### On the lattice parameter c, density and net spin moment per atom of crystals of the WC type

Here we turn to 7 crystals of the WC type. Their lattice parameter c, density and net spin moment per atom, as listed in the table, come from calculations with PBE performed in the unnamed plane-wave code.

```
crystal  c (Å)  density (g/cm³)  net moment per atom (μB)
CaEu     6.466             3.77                     3.761
DyEr     5.865             8.04                     3.795
ErY      5.790             6.39                     0.983
ErLu     5.663             9.14                     0.980
TiAu     4.551            11.63                     0.398
CoW      4.226            14.89                     0.261
CoRh     4.203            10.45                     1.252
```

Within this set, CoW shows the highest density and CaEu the lowest. Crystals with a higher density tend to have a smaller lattice parameter c. Counter to this trend, the density of DyEr (8.04 g/cm³) is higher than that of ErY (6.39 g/cm³), and yet the lattice parameter c of DyEr (5.865 Å) is larger than that of ErY (5.790 Å). PBE usually gives volumes slightly larger than measured, and so densities slightly too low.